Each row is one of 11 crystals of four elements. The columns give the formation energy and density. These are calculated values (PET-OMat-S+D3(BJ), UPET 0.3.1). Some of these crystals are known only on paper. These calculations do not tell us which ones can be made.

<table>
<tr><th>crystal</th><th>structure</th><th>formation energy (eV/atom)</th><th>density (g/cm³)</th></tr>
<tr><td>Sb2TeSeS</td><td>Pm</td><td>-0.2494</td><td>5.914</td></tr>
<tr><td>AlGaIn2P4</td><td>P-42m</td><td>-0.3240</td><td>4.111</td></tr>
<tr><td>Si3GeSn2N8</td><td>Pm</td><td>-0.5271</td><td>4.803</td></tr>
<tr><td>GaIn3Se2S2</td><td>R3m</td><td>-0.5507</td><td>4.986</td></tr>
<tr><td>NaLaMg4Sb4</td><td>P2/m</td><td>-0.5989</td><td>4.418</td></tr>
<tr><td>ZnInSiN3</td><td>Cc</td><td>-0.6099</td><td>5.819</td></tr>
<tr><td>Be2CdHgS4</td><td>P3m1</td><td>-0.6334</td><td>4.948</td></tr>
<tr><td>Cs2TiAg2Te4</td><td>P4_2/mcm</td><td>-0.6928</td><td>5.564</td></tr>
<tr><td>Mg3Zn5Te2Se6</td><td>P1</td><td>-0.7599</td><td>4.629</td></tr>
<tr><td>K2VAgSe4</td><td>Fddd</td><td>-0.8159</td><td>4.183</td></tr>
<tr><td>Y2AlGaN4</td><td>R3m</td><td>-1.1813</td><td>5.912</td></tr>
</table>

The density spans from 4.111 g/cm³ for AlGaIn2P4 to 5.914 g/cm³ for Sb2TeSeS. Knowing the density of a crystal in this table does not help you guess its formation energy.

The mean density is 5.511 g/cm³ for the 3 crystals that contain nitrogen. It is 4.844 g/cm³ for the remaining crystals. Similar density does not mean similar formation energy. Sb2TeSeS has 5.914 g/cm³ and Y2AlGaN4 has 5.912 g/cm³. But the formation energy is -0.2494 eV/atom for Sb2TeSeS and -1.1813 eV/atom for Y2AlGaN4.